On the degree of spin polarisation near the Fermi level and maximum atomic spin moment of crystals of space group P-6m2

The table below lists the degree of spin polarisation near the Fermi level and maximum atomic spin moment of 8 crystals of space group P-6m2, as calculated with WC in Quantum ESPRESSO. Relaxation of the crystal structures had been carried out beforehand with PBEsol.

```
crystal   degree of spin polarisation (%)  max. spin moment of an atom (μB)
Ca3VAs2C                            22.83                               1.6
InCo4Bi                             62.09                               1.3
Co2NiCu                             64.10                               1.7
Co2NiIr                             32.84                               1.8
Cs2TiPCl                            82.86                               1.1
Co3Si2                              28.77                               0.6
FeCo2Ni                             59.81                               2.3
Co2NiRu                             34.95                               1.4
```

Within this table, the maximum atomic spin moment showed no consistent dependence on the degree of spin polarisation near the Fermi level. The degree of spin polarisation near the Fermi level ranged from 22.83 % for Ca3VAs2C to 82.86 % for Cs2TiPCl.